### Data brief: density of states near the Fermi level, change in volume per atom and distance to the site's neighbours of point defects in crystals that contain titanium

The table lists the density of states near the Fermi level, change in volume per atom and distance to the site's neighbours of 7 point defects in crystals that contain titanium, calculated with PBEsol in Quantum ESPRESSO.

```
crystal    crystal structure                      defect  DOS within 0.4 eV of the Fermi level (states/eV per atom)  change in volume (%)  mean distance to neighbours (Å)
Ti4C3N                 Pm-3m  Bi-doped, cell of 32 atoms                                                       0.27                  4.33                             2.29
TiPt6Si2                 P-6  Sb-doped, cell of 27 atoms                                                       0.29                  2.56                             2.75
Zr2Ti2C3N                R3m                      25% Nb                                                       0.25                  1.10                             2.23
Hf2TiCN2                I4mm   W-doped, cell of 30 atoms                                                       0.30                  0.15                             2.24
Sr2TiNbO6             P4/mmm                     8.33% N                                                       0.15                  0.15                             1.94
Ti2C                I4_1/amd   N-doped, cell of 24 atoms                                                       0.52                 -0.66                             2.07
Ti6CN5                  P2/m                     8.33% V                                                       0.40                 -0.84                             2.10
```

The change in volume per atom mostly rose with the distance to the site's neighbours across the table. An exception appeared between Ti6CN5 with 8.33% V and Sr2TiNbO6 with 8.33% N. The distance to the site's neighbours was 2.10 Å for Ti6CN5 with 8.33% V and 1.94 Å for Sr2TiNbO6 with 8.33% N, but the change in volume per atom was -0.84 % and 0.15 %, so the change in volume per atom of Ti6CN5 with 8.33% V was smaller. The change in volume per atom was largest for Bi-doped Ti4C3N, with 4.33 %, and smallest for Ti6CN5 with 8.33% V, with -0.84 %.